Calculated change in volume per atom and distance to the site's neighbours, point defects in crystals that contain aluminium

For 9 point defects in crystals that contain aluminium I ran CHGNet 0.3.0+D3(BJ) calculations in the chgnet package. The table gives the resulting change in volume per atom and distance to the site's neighbours.

| crystal | crystal structure | defect | change in volume (%) | mean distance to neighbours (Å) |
|---|---|---|---|---|
| AlBN2 | Cm | 16.7% Zn | 6.5 | 1.97 |
| Al5GaP2N4 | P31m | 6.67% Pb | 3.1 | 2.50 |
| Al3GaO6 | R3 | Pb-doped, cell of 40 atoms | 3.0 | 2.25 |
| BaAl2O4 | P6_322 | Cd-doped, cell of 42 atoms | 3.0 | 2.12 |
| MnAl2Te4 | I-42m | Pb-doped, cell of 28 atoms | 2.1 | 2.98 |
| Sc2AlGaO6 | R3 | Ce-doped, cell of 40 atoms | 2.1 | 2.29 |
| AlInO3 | R32 | Mo-doped, cell of 40 atoms | -0.3 | 2.15 |
| GaAlP2 | Cm | 12.5% Ni, +0.8% biaxial strain in the (001) plane | -1.4 | 2.20 |
| Al2Ga4As3P3 | Cm | C-doped, cell of 36 atoms | -2.4 | 2.01 |

- The change in volume per atom is largest for AlBN2 with 16.7% Zn, with 6.5 %, and smallest for C-doped Al2Ga4As3P3, with -2.4 %.
- The change in volume per atom does not track the distance to the site's neighbours here, as far as I can see.
- Crystals that contain phosphorus (3 of them) show a mean change in volume per atom of -0.2 %. The others show 2.7 %.